For 8 crystals that contain boron, the table gives the band gaps. These values come from calculations with GLLB-SC, carried out in GPAW. The geometry of each crystal comes from an earlier relaxation with r2SCAN. The mean atomic mass in the table is taken from the formula rather than from the calculations.

```
crystal,structure,mean atomic mass (u),band gap (eV)
AlGaB4N6,Pm,19,4.9
B3As2P,Imm2,36,1.7
B3AsP2,Cmc2_1,28,1.6
B2Te5,I4/m,94,1.3
B3P2N,Cmc2_1,18,1.2
B3P2N,Imm2,18,1.1
GaB2As3,Imm2,53,1.0
B2SbP,P-4m2,44,0.9
```

The largest band gap in the table belongs to AlGaB4N6, at 4.9 eV, and the smallest to B2SbP, at 0.9 eV. In this set, the band gap does not follow the mean atomic mass in any recognisable way.